Films that contain mercury compared by surface energy and work function

For 18 films that contain mercury, the surface energy and work function below were calculated with PBE in Quantum ESPRESSO 7.5.

| crystal | crystal structure | film | surface energy (J/m²) | work function (eV) |
|---|---|---|---|---|
| ZnHgO2(110) | Cmmm | 12.2 Å | 0.2 | 5.678 |
| Hg3TeSe2(010) | Imm2 | 20.4 Å | 0.1 | 5.152 |
| HgSnPN(11-20) | P3m1 | 5.9 Å | 0.5 | 4.896 |
| HgPd2Pt(010) | C2/m | 5.8 Å | 1.3 | 4.843 |
| Ni2HgSi(110) | P4/mmm | 16.1 Å | 0.9 | 4.650 |
| InHg3(100) | Pmmn | 8.5 Å | 0.2 | 4.098 |
| CdHg(11-20) | R-3m | 10.6 Å | 0.3 | 4.049 |
| InHg(11-20) | R-3m | 7.4 Å | 0.3 | 3.986 |
| MgHg2(100) | I4/mmm | 9.8 Å | 0.5 | 3.950 |
| LiMgHgPd(110) | F-43m | 6.9 Å | 0.8 | 3.917 |
| NaHg2(10-10) | P6/mmm | 9.0 Å | 0.4 | 3.741 |
| SrAg2Hg(001) | Cmcm | 15.1 Å | 0.6 | 3.674 |
| LaMgHg2(110) | Heusler | 7.9 Å | 0.7 | 3.472 |
| LaHg(110) | CsCl type | 8.3 Å | 0.7 | 3.178 |
| Li3Hg(110) | Fm-3m | 4.6 Å | 0.6 | 3.077 |
| KHg2(110) | Imma | 4.5 Å | 0.2 | 2.779 |
| NaHg(001) | Cmcm | 5.3 Å | 0.2 | 2.753 |
| SrHg(110) | CsCl type | 5.7 Å | 0.5 | 2.744 |

ZnHgO2(110) has the largest work function in the table (5.678 eV), and SrHg(110) has the smallest (2.744 eV). Across these entries, work function and surface energy vary without a clear connection.